**Numerical experiment: mean nearest-neighbour distance, effective electron mass and band gap of crystals that contain rubidium**

For each of 10 crystals that contain rubidium, the mean nearest-neighbour distance, effective electron mass and band gap were calculated with PBEsol in VASP 6.6.1 and entered in the table below. The calculations cannot tell whether each of these crystals can be made, and a number of them are purely hypothetical.

| crystal | mean nearest-neighbour distance (Å) | electron mass (mₑ) | band gap (eV) |
|---|---|---|---|
| Rb4ClF3 (Pm-3m) | 2.976 | 0.47 | 5.1 |
| Rb3Ca2Cl7 (I4/mmm) | 2.832 | 0.43 | 4.9 |
| Rb4Br3Cl (Pm-3m) | 3.390 | 0.38 | 4.3 |
| RbSeCF3 (P2_1/c) | 1.733 | 0.47 | 3.7 |
| Rb2CdCl4 (I4/mmm) | 2.762 | 0.48 | 3.2 |
| Rb8SiGeO8 (P1) | 2.168 | 0.40 | 2.5 |
| Cs3RbLi2In2Br12 (R3m) | 2.901 | 0.49 | 2.2 |
| RbAgO (I4/mmm) | 2.291 | 0.50 | 1.5 |
| RbKAu2O4 (Amm2) | 2.183 | 1.52 | 1.4 |
| CsRb5Au2Ge8 (Pmm2) | 2.892 | 0.65 | 0.8 |

The band gap and the effective electron mass broadly run against each other: crystals whose band gap is larger mostly have a smaller effective electron mass. Rb4ClF3 and Rb8SiGeO8 do not fit the pattern. With 5.1 eV, Rb4ClF3 has a larger band gap than Rb8SiGeO8 with 2.5 eV, yet the effective electron mass of Rb4ClF3 (0.47 mₑ) is larger than that of Rb8SiGeO8 (0.40 mₑ). The 3 crystals that contain oxygen have a mean effective electron mass of 0.81 mₑ, the remainder one of 0.48 mₑ.